Collected below are the formation energy and effective hole mass of 7 crystals that contain gallium, obtained from PBEsol calculations carried out with Quantum ESPRESSO.

| crystal | formation energy (eV/atom) | hole mass (mₑ) |
|---|---|---|
| Sc3Ga2N5 (R-3m) | -1.31 | 0.627 |
| Al5GaAs2P4 (Cm) | -0.49 | 0.341 |
| Al4GaP5 (Imm2) | -0.54 | 0.314 |
| GaAlP2 (P-4m2) | -0.49 | 0.269 |
| Ga2InN3 (I-4m2) | -0.38 | 0.215 |
| Al2Ga2InAs5 (R3m) | -0.32 | 0.114 |
| Ga5SbAs2P2 (I-4m2) | -0.27 | 0.101 |

Broadly speaking, effective hole mass and formation energy move in opposite directions: the crystals whose effective hole mass is larger mostly show a lower formation energy. A comparison of Al5GaAs2P4 with Al4GaP5 runs the other way. With 0.341 mₑ against 0.314 mₑ, the effective hole mass of Al5GaAs2P4 is larger, while its formation energy, -0.49 eV/atom against -0.54 eV/atom, is higher.